**Calculated longitudinal speed of sound, Debye temperature, Poisson's ratio and Fermi velocity of crystals that contain mercury**

Scope: 6 crystals that contain mercury. Quantities: longitudinal speed of sound, Debye temperature, Poisson's ratio and Fermi velocity. Method: LDA, run in SIESTA.

| crystal | longitudinal speed of sound (km/s) | elastic Debye temperature (K) | Poisson's ratio | mean Fermi velocity (×10⁵ m/s) |
|---|---|---|---|---|
| HgSnS2 (R-3m) | 3.6 | 165 | 0.416 | 5.7 |
| HgTe (rock salt) | 3.3 | 171 | 0.370 | 8.5 |
| HgCdTe2 (P4/mmm) | 3.4 | 193 | 0.325 | 6.6 |
| HgSe (rock salt) | 3.5 | 196 | 0.360 | 6.6 |
| HgCdSe2 (P4/mmm) | 3.8 | 228 | 0.324 | 5.8 |
| CdHgS2 (P4/mmm) | 4.2 | 264 | 0.326 | 5.2 |

The Fermi velocity ranges from 5.2 ×10⁵ m/s for CdHgS2 to 8.5 ×10⁵ m/s for HgTe. Sorting by longitudinal speed of sound shows a tendency: a higher longitudinal speed of sound is usually paired with a lower Fermi velocity. The tendency does not hold for HgCdSe2 and HgSnS2. Although HgCdSe2 has the higher longitudinal speed of sound, 3.8 km/s against 3.6 km/s, its Fermi velocity of 5.8 ×10⁵ m/s is higher than the 5.7 ×10⁵ m/s of HgSnS2.